**Crystals that contain zinc: calculated net spin moment per atom, formation energy and band gap on the k-point mesh**

The table lists the net spin moment per atom, formation energy and band gap on the k-point mesh of 16 crystals that contain zinc, calculated with PBE+U in VASP. A gap below 0.1 eV counts as zero. The mean atomic mass given for each crystal follows from its formula alone.

```
crystal	mean atomic mass (u)	net moment per atom (μB)	formation energy (eV/atom)	gap on the k-point mesh (eV)
Ba2MnZn2F10 (C2/m)	43.36	0.0	-3.32	3.60
Rb2ZnFeF6 (R3m)	40.61	0.4	-2.78	2.42
Ta2Zn2Ni2O9 (P-3c1)	50.27	0.0	-2.35	3.06
ZnFeAgF6 (P321)	38.12	0.2	-2.29	1.55
Zn4CrAlO7 (P6_3/mmc)	34.81	0.2	-2.19	1.76
MnZnGeO4 (Pnma)	36.71	0.0	-2.01	1.35
V2ZnPb3O9 (P-3m1)	62.19	0.0	-1.90	1.73
ZnFeC2O6 (P-1)	24.12	0.4	-1.81	3.55
Zn4FeRhO7 (P6_3/mmc)	40.94	0.4	-1.61	0.00
ZnNiTe3O8 (C2)	48.84	0.0	-1.53	3.31
Cs2Zn4Co2O7 (P4_2/mnm)	50.48	0.0	-1.51	0.94
Zn2Ni11O13 (Immm)	37.86	0.1	-1.29	2.30
GdZnAlAu2 (Cmme)	128.71	0.0	-0.60	0.00
EuZn2GaGe (P4/nmm)	85.01	1.4	-0.41	0.00
Gd5Zn2Ru3 (I2_13)	122.02	3.6	-0.30	0.00
Eu5Zn2Re3 (I2_13)	144.92	3.1	0.70	0.00
```

The formation energy of ZnNiTe3O8, -1.53 eV/atom, is close to that of Cs2Zn4Co2O7, -1.51 eV/atom. Their band gap on the k-point mesh, however, is quite different, at 3.31 eV and 0.94 eV. On the whole, the band gap on the k-point mesh tends to be smaller where the formation energy is higher. Compare ZnNiTe3O8 and ZnFeAgF6: the formation energy is higher for ZnNiTe3O8 (-1.53 eV/atom as opposed to -2.29 eV/atom), yet the band gap on the k-point mesh of ZnNiTe3O8 is larger, at 3.31 eV against 1.55 eV. Zn2Ni11O13 and MnZnGeO4 also run against the trend: Zn2Ni11O13 has the higher formation energy (-1.29 eV/atom against -2.01 eV/atom), yet its band gap on the k-point mesh of 2.30 eV is larger than that of MnZnGeO4 (1.35 eV). Splitting the table, the 3 crystals that contain nickel give a mean band gap on the k-point mesh of 2.89 eV, while the others give 1.30 eV.